The table below lists the density of states near the Fermi level, mean nearest-neighbour distance and lattice parameter c of 8 crystals of space group P-62m that contain silicon, all calculated with PBEsol in the unnamed code.

| crystal | DOS within 0.2 eV of the Fermi level (states/eV per atom) | mean nearest-neighbour distance (Å) | c (Å) |
|---|---|---|---|
| Mo2Si | 0.60 | 2.5219 | 3.1442 |
| Ni6SiGe2 | 0.32 | 2.3272 | 2.8696 |
| Pd6SiGe2 | 0.23 | 2.4868 | 3.4512 |
| Ti6SiGe2 | 0.55 | 2.5783 | 3.4725 |
| Zr2Si | 0.79 | 2.7612 | 3.7391 |
| Pt6SiGe2 | 0.22 | 2.4747 | 3.5486 |
| Sc2Si | 1.33 | 2.7838 | 3.8317 |
| Ti2Si | 0.57 | 2.5619 | 3.4184 |

In most of the table, the lattice parameter c grows with the mean nearest-neighbour distance, so that a larger mean nearest-neighbour distance tends to come with a larger lattice parameter c. One exception: Ti2Si has a larger mean nearest-neighbour distance than Pt6SiGe2 (2.5619 Å against 2.4747 Å), while its lattice parameter c is smaller (3.4184 Å against 3.5486 Å). The series Ni6SiGe2 2.8696 Å, Pd6SiGe2 3.4512 Å, Pt6SiGe2 3.5486 Å differs in one element only, taken from successive rows of one group. The lattice parameter c rises at every step. The lattice parameter c is largest for Sc2Si, at 3.8317 Å, and smallest for Ni6SiGe2, at 2.8696 Å.